For 12 crystals of two elements, Fermi velocity, mean nearest-neighbour distance and density of states near the Fermi level were computed using r2SCAN+rVV10 in VASP, and the results are collected below.

```
crystal   structure  mean Fermi velocity (×10⁵ m/s)  mean nearest-neighbour distance (Å)  DOS within 0.2 eV of the Fermi level (states/eV per atom)
NiSi           Pmmn                             6.2                               2.3302                                                        0.3
Y2Si           R-3m                             2.8                               2.8394                                                        0.8
VB2          P6/mmm                             5.1                               1.9125                                                        0.4
NbRu      CsCl type                             3.5                               2.7409                                                        1.5
YAl3     Cu3Au type                             8.6                               2.9941                                                        0.3
NbW3           P2/m                             8.1                               2.7458                                                        0.3
VC        rock salt                             4.9                               2.0706                                                        0.5
TaMo3         Fm-3m                             7.3                               2.7542                                                        0.5
NiSe       P4_2/mmc                             1.6                               2.3069                                                        0.5
CuS2           R-3m                             5.4                               2.3281                                                        0.6
ZnGa3    Cu3Au type                            16.8                               2.8597                                                        0.3
NbP       rock salt                             7.2                               2.5372                                                        0.7
```

At 16.8 ×10⁵ m/s, the Fermi velocity of ZnGa3 is the highest in the set, while NiSe sits at the bottom with 1.6 ×10⁵ m/s. A higher Fermi velocity tends to come with a lower density of states near the Fermi level in this set. Compare NbP with VB2. The Fermi velocity of NbP is 7.2 ×10⁵ m/s, that of VB2 5.1 ×10⁵ m/s, and yet the density of states near the Fermi level of NbP (0.7 states/eV per atom) is higher than that of VB2 (0.4 states/eV per atom).